## Density and formation energy for a set of crystals that contain carbon

This table holds the density and formation energy that I calculated for 12 crystals that contain carbon. The calculations were done with rev-vdW-DF2 in Quantum ESPRESSO.

```
crystal             density (g/cm³)  formation energy (eV/atom)
AgAuB2C2 (P-3m1)               8.64                        0.32
GePb3C2 (P3m1)                 8.60                        1.17
Ta4Ge3Sn4C5 (P3m1)             8.32                        0.41
Ge2SnPb2C (P3m1)               7.54                        0.71
Si3Sn2Pb2C3 (P3m1)             6.83                        0.36
In4SnC2 (R3m)                  6.64                        0.72
GeSn4C3 (P3m1)                 6.38                        0.75
BeSnTeC (R3m)                  6.12                        0.63
B2TeC (P3m1)                   5.21                        0.80
YCI (C2/m)                     5.17                       -1.11
Al4GeC2 (R3m)                  3.34                        0.09
SiC (R-3m)                     2.91                        0.46
```

I find the highest formation energy for GePb3C2 (1.17 eV/atom) and the lowest for YCI (-1.11 eV/atom). I see no clear relation between the density and the formation energy in this table. I obtain almost equal densities for B2TeC and YCI, 5.21 g/cm³ and 5.17 g/cm³, yet a formation energy of 0.80 eV/atom for B2TeC and -1.11 eV/atom for YCI.